Computed maximum atomic spin moment, distance to the site's neighbours and substitution energy of phosphorus-doped crystals

The calculations covered 11 phosphorus-doped crystals. They were done in the unnamed plane-wave code with PBEsol. The table records the maximum atomic spin moment, distance to the site's neighbours and substitution energy for each.

```
crystal     crystal structure                            defect  max. spin moment of an atom (μB)  mean distance to neighbours (Å)  substitution energy (eV)
CsRbIn2Te4                 C2         P-doped, cell of 32 atoms                             0.350                            2.538                      1.90
TaAlO4                   C2/m         P-doped, cell of 36 atoms                             0.346                            2.342                      8.46
Ca2SnO4                  Pbam         P-doped, cell of 28 atoms                             0.477                            2.592                      6.11
MgTi2O5                  Cmcm         P-doped, cell of 48 atoms                             0.408                            2.430                      7.72
SrCa4O5                  C2/m         P-doped, cell of 30 atoms                             0.498                            2.674                      7.14
ZnO                 rock salt         P-doped, cell of 54 atoms                             0.234                            2.296                      5.43
LaCO                     C2/m         P-doped, cell of 24 atoms                             0.168                            1.624                      1.03
In6TeSe3S2                  –  P-doped, sheet, cell of 36 atoms                             0.242                            2.516                      1.93
BeO                  wurtzite         P-doped, cell of 72 atoms                             0.287                            1.976                     10.86
ZnGeO3                   Pnma         P-doped, cell of 40 atoms                             0.300                            2.265                      6.21
LaVO4                  P2_1/c         P-doped, cell of 24 atoms                             0.303                            1.773                      6.19
```

We saw a tendency in the table. Where the maximum atomic spin moment was larger, the distance to the site's neighbours was mostly larger too. Compare P-doped LaVO4 with P-doped ZnO. The maximum atomic spin moment of P-doped LaVO4 was 0.303 μB, that of P-doped ZnO was 0.234 μB. The distance to the site's neighbours came to 1.773 Å and 2.296 Å. So the distance to the site's neighbours of P-doped LaVO4 was smaller, against the tendency. The largest distance to the site's neighbours belonged to P-doped SrCa4O5. It came to 2.674 Å. The smallest belonged to P-doped LaCO, at 1.624 Å.

All defects were neutral. Atoms were exchanged with the pure elements to get the energies.